Listed here are 17 lead vacancies together with their maximum shift of a host atom, outward shift of the neighbours and defect formation energy, each obtained from a SevenNet-l3i5 calculation in SevenNet 0.13.0.

| crystal | crystal structure | defect | max. shift of a host atom (Å) | mean outward shift of neighbours (Å) | defect formation energy (eV) |
|---|---|---|---|---|---|
| Ge3Pb | P-4m2 | Pb vacancy, cell of 31 atoms | 0.8 | −0.602 | 1.1 |
| CdPbTe2 | – | Pb vacancy, sheet, cell of 35 atoms | 0.4 | −0.266 | −0.1 |
| SiPbC2 | P3m1 | Pb vacancy (site 2 of 3), cell of 35 atoms | 0.3 | −0.165 | 2.9 |
| Ti2CdPb | I4/mmm | Pb vacancy, cell of 31 atoms | 0.2 | −0.073 | 1.6 |
| Mg5Pb | R32 | Pb vacancy, cell of 23 atoms | 0.1 | −0.070 | 0.7 |
| Pb3Te2Se | P-3m1 | Pb vacancy (next to 3 Se and 3 Te), cell of 23 atoms | 0.4 | −0.006 | 1.4 |
| MgPb3Se4 | R-3m | Pb vacancy (site 2 of 2), cell of 31 atoms | 0.2 | 0.010 | 1.5 |
| PbTe | rock salt | Pb vacancy, cell of 31 atoms | 0.1 | 0.016 | 0.5 |
| TiTaPb2O6 | P4/mmm | Pb vacancy, cell of 29 atoms | 0.3 | 0.023 | −1.8 |
| NbAlPb2O6 | P4/mmm | Pb vacancy, cell of 29 atoms | 0.6 | 0.042 | 3.6 |
| SnPb4TeSe4 | R3m | Pb vacancy (site 2 of 4), cell of 29 atoms | 0.1 | 0.098 | 1.1 |
| Pb5Se2S3 | R-3m | Pb vacancy (site 3 of 3), cell of 29 atoms | 0.2 | 0.161 | 1.4 |
| TiSnPb2O6 | R3m | Pb vacancy (site 2 of 2), cell of 29 atoms | 0.2 | 0.173 | 3.5 |
| Ti2SnPb3O9 | Cmm2 | Pb vacancy (site 1 of 2), cell of 29 atoms | 0.5 | 0.239 | 3.8 |
| PbClF | P4/nmm | Pb vacancy, cell of 23 atoms | 0.3 | 0.269 | 5.2 |
| Ag5Pb2O6 | P-31m | Pb vacancy, cell of 25 atoms | 0.3 | 0.298 | 4.7 |
| PbCO4 | I4_1md | Pb vacancy, cell of 23 atoms | 0.8 | 0.375 | 4.4 |

Among these crystals, the Pb vacancy in PbCO4 has the largest outward shift of the neighbours, at 0.375 Å, and the Pb vacancy in Ge3Pb the smallest, at −0.602 Å. Taken as a whole, the table shows a tendency for the outward shift of the neighbours to be larger in crystals whose defect formation energy is higher. For the Pb vacancy in SiPbC2 (defect formation energy 2.9 eV, outward shift of the neighbours −0.165 Å) and the Pb vacancy in TiTaPb2O6 (defect formation energy −1.8 eV, outward shift of the neighbours 0.023 Å), the tendency fails: the higher defect formation energy belongs to the Pb vacancy in SiPbC2, yet its outward shift of the neighbours is smaller. For the 6 crystals in the table that contain oxygen, the mean outward shift of the neighbours comes to 0.192 Å. The remaining crystals have a mean of −0.057 Å. Each defect is taken as neutral, and its energy is computed for atoms exchanged with the pure elements.